## Results for crystals of three elements: volume per atom, density of states near the Fermi level, density and formation energy

For 11 crystals of three elements, the volume per atom, density of states near the Fermi level, density and formation energy were calculated with PBEsol using VASP. The results are collected in the following table.

```
crystal   structure  volume per atom (Å³)  DOS within 0.2 eV of the Fermi level (states/eV per atom)  density (g/cm³)  formation energy (eV/atom)
NbCrN2         P3m1                11.407                                                        0.5             6.29                      -0.720
FeNiSb        P-62m                14.531                                                        0.9             9.00                       0.095
In3Sb2N        P3m1                27.554                                                        0.3             6.05                       0.256
Hf2Ta3C5       R-3m                11.408                                                        0.3            13.97                      -0.855
GaInP2       P4/mmm                18.596                                                        0.5             5.50                       0.006
ZrNiH2         Cmmm                 8.659                                                        0.5             7.28                      -0.436
CaRuO3         Cmcm                10.935                                                        0.7             5.74                      -1.928
WMoS6        P4/mmm                24.890                                                        0.6             3.94                      -0.025
Pd5PtSi3       Amm2                13.996                                                        0.2            10.70                      -0.767
PTe3H           R-3                21.514                                                        0.5             6.40                       0.293
BiSbTe4        C2/m                31.316                                                        0.6             7.43                      -0.062
```

The formation energy ranges from -1.928 eV/atom for CaRuO3 to 0.293 eV/atom for PTe3H. A higher formation energy mostly goes together with a larger volume per atom in this table. One departure from the trend concerns FeNiSb and BiSbTe4. With a formation energy of 0.095 eV/atom, FeNiSb lies above BiSbTe4 at -0.062 eV/atom, but its volume per atom, 14.531 Å³, is smaller than that of BiSbTe4, 31.316 Å³. Among the crystals in the table, 3 contain antimony. Their mean formation energy is 0.096 eV/atom, while that of the rest is -0.554 eV/atom.